## Calculated distance to the site's neighbours and change in volume per atom for point defects in crystals that contain carbon

We calculated the distance to the site's neighbours and change in volume per atom of 6 point defects in crystals that contain carbon with PET-OMat-S, using UPET, and collected the results in the table below.

| crystal | crystal structure | defect | mean distance to neighbours (Å) | change in volume (%) |
|---|---|---|---|---|
| Hf3Al2WC2 | P3m1 | 25% Si | 2.6482 | 4.4 |
| Si2GeSnC2 | P3m1 | 25% Bi | 2.5935 | 4.4 |
| Si6Ge5C | Cm | Al-doped, cell of 36 atoms | 2.4322 | 0.8 |
| TaC | rock salt | Sc-doped, cell of 54 atoms | 2.2748 | 0.3 |
| Si5Ge2SnC4 | P3m1 | N-doped, cell of 36 atoms | 2.0303 | 0.1 |
| SiC | P6_3mc | 3.12% Ga | 2.0012 | 0.7 |

Across the table, the distance to the site's neighbours and the change in volume per atom mostly increased together. One deviation concerned Sc-doped TaC and SiC with 3.12% Ga. Although Sc-doped TaC had the larger distance to the site's neighbours, with 2.2748 Å against 2.0012 Å, its change in volume per atom (0.3 %) was smaller than that of SiC with 3.12% Ga (0.7 %).